# Calculated distance to the site's neighbours, density of states near the Fermi level and change in volume per atom of point defects in crystals that contain tantalum

This section reports the distance to the site's neighbours, density of states near the Fermi level and change in volume per atom of 8 point defects in crystals that contain tantalum. The values were computed at the PBEsol level using Quantum ESPRESSO.

| crystal | crystal structure | defect | mean distance to neighbours (Å) | DOS within 0.4 eV of the Fermi level (states/eV per atom) | change in volume (%) |
|---|---|---|---|---|---|
| TiTaW2 | P-3m1 | 16.7% Hf | 2.9865 | 0.97 | 1.22 |
| Ta3Ru | P4/mmm | Au-doped, cell of 32 atoms | 2.7923 | 0.62 | 0.79 |
| TaCo2Ir | P4/mmm | 12.5% Ti | 2.5984 | 0.86 | -0.57 |
| TaInS2 | P-6m2 | P-doped, cell of 36 atoms | 2.4677 | 0.35 | -0.65 |
| TiTa2C3 | P-3m1 | S-doped, cell of 24 atoms | 2.4195 | 0.33 | 3.77 |
| TaNbC2 | R-3m | N-doped, cell of 28 atoms | 2.2687 | 0.33 | -0.22 |
| HfTaC2 | R-3m | 14.3% W | 2.2153 | 0.28 | -0.58 |
| TaZnB4 | Pmmm | 12.5% C | 1.6821 | 0.20 | -0.70 |

The distance to the site's neighbours and the density of states near the Fermi level tend to increase together. The tendency does not hold for Au-doped Ta3Ru and TaCo2Ir with 12.5% Ti. Of the two, Au-doped Ta3Ru has the larger distance to the site's neighbours, at 2.7923 Å compared with 2.5984 Å. Its density of states near the Fermi level, however, is lower: 0.62 states/eV per atom compared with 0.86 states/eV per atom. The distance to the site's neighbours ranges from 1.6821 Å for TaZnB4 with 12.5% C to 2.9865 Å for TiTaW2 with 16.7% Hf.